Here are 8 crystals that contain antimony with their bulk modulus, Debye temperature, minimum optical phonon frequency and elastic constant C44. The values come from PBEsol calculations run in the unnamed code.

```
crystal    structure  bulk modulus (GPa)  elastic Debye temperature (K)  min. optical phonon at Γ (cm⁻¹)  C44 (GPa)
LiScRhSb       F-43m               119.0                            387                            160.7       85.9
LiYRhSb        F-43m               107.0                            348                            136.8       68.9
LiLuRhSb       F-43m               112.5                            313                            146.0       77.2
In6BSb7           R3                47.0                            207                             43.4       20.1
Ga2In5Sb7        R3m                44.3                            201                             20.2       19.4
GaIn6Sb7          R3                43.9                            200                             44.0       19.0
AlIn6Sb7          R3                43.5                            199                             44.1       18.2
GaIn5Sb6        P3m1                43.1                            196                             22.1       16.9
```

The minimum optical phonon frequency ranges from 20.2 cm⁻¹ for Ga2In5Sb7 up to 160.7 cm⁻¹ for LiScRhSb. Going up in minimum optical phonon frequency, the elastic constant C44 mostly goes up as well: a higher minimum optical phonon frequency tends to come with a higher elastic constant C44. One exception is AlIn6Sb7 compared with In6BSb7: the minimum optical phonon frequency of AlIn6Sb7 is higher (44.1 cm⁻¹ against 43.4 cm⁻¹), but its elastic constant C44 is lower, at 18.2 GPa against 20.1 GPa. Taking the 5 crystals that contain indium as one group, their mean minimum optical phonon frequency is 34.8 cm⁻¹, while the other crystals average 147.8 cm⁻¹.

Calculations of this kind can't show whether all of these crystals can be made. A few of them exist only on paper so far.